For 15 crystals that contain boron, we calculated the densities with r2SCAN+D3(BJ), using VASP. The results are collected in the table below. Unlike the calculated values, the mean atomic mass comes from the formula rather than from the calculations.

| crystal | structure | density (g/cm³) | mean atomic mass (u) |
|---|---|---|---|
| BSb | R-3m | 6.0 | 66 |
| GaBAs2 | R3m | 5.3 | 58 |
| GaBPN | R3m | 4.5 | 31 |
| InB3N4 | C2/m | 4.0 | 25 |
| B4SbN3 | P-6m2 | 3.3 | 26 |
| InB5N6 | P3m1 | 3.3 | 21 |
| AlB2PN2 | P3m1 | 3.3 | 18 |
| InB7N8 | P-6m2 | 2.9 | 19 |
| GaB5P2N4 | Amm2 | 2.8 | 20 |
| ScB2N3 | R32 | 2.7 | 18 |
| Al4B4PN7 | Pmm2 | 2.4 | 18 |
| AlB7N8 | Fmm2 | 2.4 | 13 |
| AlB5P2N4 | Amm2 | 2.3 | 17 |
| AlB5N6 | P-6m2 | 2.3 | 14 |
| AlBN2 | P-6m2 | 2.2 | 16 |

As a rule, though not a strict one, the mean atomic mass increases along with the density. One exception is given by AlB2PN2 and GaB5P2N4: the density is higher for AlB2PN2 (3.3 g/cm³) than for GaB5P2N4 (2.8 g/cm³), while the mean atomic mass is lower for AlB2PN2 (18 u) than for GaB5P2N4 (20 u). GaB5P2N4 has heavier atoms than AlB2PN2, yet it is less dense. The reason is the volume per atom, which is 12.1 Å³ for GaB5P2N4 and 9.1 Å³ for AlB2PN2.